Results for films with (100) faces that contain sulfur: electron affinity, band gap and ionisation energy

Each row gives the calculated electron affinity, band gap and ionisation energy for one of 12 films with (100) faces that contain sulfur. The calculations used HSE06@PBE, run in GPAW 26.7.0. Prior to the calculations, each structure was relaxed using r2SCAN.

| crystal | crystal structure | film | electron affinity (eV) | band gap (eV) | ionisation energy (eV) |
|---|---|---|---|---|---|
| Cd2SeS(100) | Pmn2_1 | 8.6 Å | 4.14 | 2.319 | 6.5 |
| Zn2CdS3(100) | Cmc2_1 | 5.9 Å | 3.50 | 3.678 | 7.2 |
| Zn3TeSeS(100) | Imm2 | 8.1 Å | 3.43 | 2.430 | 5.9 |
| RbKS3(100) | Cmc2_1 | 11.0 Å | 2.81 | 2.474 | 5.3 |
| ZrHfS4(100) | I-4m2 | 7.6 Å | 4.45 | 1.877 | 6.3 |
| CdHgS2(100) | Pmn2_1 | 6.3 Å | 4.06 | 2.535 | 6.6 |
| CsCSN(100) | Pnma | 4.1 Å | 1.40 | 5.179 | 6.6 |
| Li2SO4(100) | P2_1/c | 8.1 Å | 0.90 | 7.572 | 8.5 |
| MgCd2S3(100) | Pmn2_1 | 6.1 Å | 3.56 | 3.149 | 6.7 |
| CdPb2S3(100) | Immm | 8.0 Å | 3.07 | 2.023 | 5.1 |
| Cd5SeS4(100) | Imm2 | 6.2 Å | 3.92 | 2.539 | 6.5 |
| CdBiS2Br(100) | C2/m | 19.9 Å | 3.94 | 1.685 | 5.6 |

A larger band gap generally goes with a higher ionisation energy. An exception is RbKS3(100). With a larger band gap than ZrHfS4(100) (2.474 eV and 1.877 eV), it has the lower ionisation energy (5.3 eV and 6.3 eV). At the two ends of the range in band gap stand Li2SO4(100), with 7.572 eV, and CdBiS2Br(100), with 1.685 eV.